### Computed density and mean nearest-neighbour distance of crystals of space group P3m1 that contain sulfur

For 11 crystals of space group P3m1 that contain sulfur, the table gives the density and mean nearest-neighbour distance that SIESTA 5.4.2 yields at the LDA level. The formula alone fixes the mean atomic mass, so the calculations do not affect it.

```json
[
  {"crystal": "TiSn3Se6S2", "density (g/cm³)": 5.6, "mean atomic mass (u)": 78, "mean nearest-neighbour distance (Å)": 2.635},
  {"crystal": "Ga4TeSe2S", "density (g/cm³)": 5.2, "mean atomic mass (u)": 75, "mean nearest-neighbour distance (Å)": 2.443},
  {"crystal": "In4TeSe2S", "density (g/cm³)": 5.6, "mean atomic mass (u)": 97, "mean nearest-neighbour distance (Å)": 2.660},
  {"crystal": "WMoSeS3", "density (g/cm³)": 7.1, "mean atomic mass (u)": 76, "mean nearest-neighbour distance (Å)": 2.414},
  {"crystal": "Cd4Te2SeS", "density (g/cm³)": 5.7, "mean atomic mass (u)": 102, "mean nearest-neighbour distance (Å)": 2.637},
  {"crystal": "Ti2SeS3", "density (g/cm³)": 4.1, "mean atomic mass (u)": 45, "mean nearest-neighbour distance (Å)": 2.431},
  {"crystal": "Al4TeSe2S", "density (g/cm³)": 3.6, "mean atomic mass (u)": 53, "mean nearest-neighbour distance (Å)": 2.468},
  {"crystal": "Ga4Tl4Se5S3", "density (g/cm³)": 6.5, "mean atomic mass (u)": 99, "mean nearest-neighbour distance (Å)": 2.542},
  {"crystal": "NbMoSeS3", "density (g/cm³)": 5.5, "mean atomic mass (u)": 61, "mean nearest-neighbour distance (Å)": 2.445},
  {"crystal": "Tl8TeSe4S3", "density (g/cm³)": 7.6, "mean atomic mass (u)": 136, "mean nearest-neighbour distance (Å)": 2.707},
  {"crystal": "Re4Te5SeS2", "density (g/cm³)": 10.0, "mean atomic mass (u)": 127, "mean nearest-neighbour distance (Å)": 2.573}
]
```

A higher mean atomic mass tends to go with a larger mean nearest-neighbour distance in this set. One exception involves WMoSeS3 and Al4TeSe2S. The mean atomic mass of WMoSeS3 is higher (76 u against 53 u), but its mean nearest-neighbour distance is smaller (2.414 Å against 2.468 Å). The series Al4TeSe2S 2.468 Å, Ga4TeSe2S 2.443 Å, In4TeSe2S 2.660 Å shows no steady trend in the mean nearest-neighbour distance down the group.